# Calculated basal-plane phonon-limited hole mobility at 300 K and band gap of crystals of space group P3m1

Calculated values of the basal-plane phonon-limited hole mobility at 300 K and band gap are presented for 20 crystals of space group P3m1. The calculations were carried out with Quantum ESPRESSO 7.5 at the PBEsol level. Mobilities combine HSE06 bands (VASP) with GGA electron–phonon couplings (Quantum ESPRESSO).

```
crystal,basal-plane phonon-limited hole mobility at 300 K (cm²/(V s)),band gap (eV)
B3SbAs2,3680,0.625
GaBSbP,2381,0.575
B3BiAs2,2352,0.192
InBSbP,872,0.179
GaBP2,755,0.234
AlBAs2,691,0.145
Ga3AsP2,599,1.180
SrGaGeH,429,0.393
In3AsP2,401,0.157
BaGaGeH,328,0.147
ZnBeTeSe,278,1.313
GaBPN,271,0.446
SrAlGeH,265,0.504
Al3AsP2,210,1.213
ZnBeSe2,155,2.196
BaAlSiH,122,0.613
ScGaInN3,69,1.564
MgBeSe2,59,2.558
Al2GaN3,46,2.933
AlAgS2,13,1.774
```

- The basal-plane phonon-limited hole mobility at 300 K and the band gap broadly move in opposite directions: where the former is higher, the latter is usually smaller.
- Comparing B3SbAs2 with BaGaGeH illustrates a departure from the trend. With a basal-plane phonon-limited hole mobility at 300 K of 3680 cm²/(V s) against 328 cm²/(V s), B3SbAs2 might be expected to follow the pattern, yet its band gap of 0.625 eV is larger than the 0.147 eV found for BaGaGeH.
- B3SbAs2 shows the highest basal-plane phonon-limited hole mobility at 300 K of the set (3680 cm²/(V s)). At the other end lies AlAgS2, with 13 cm²/(V s).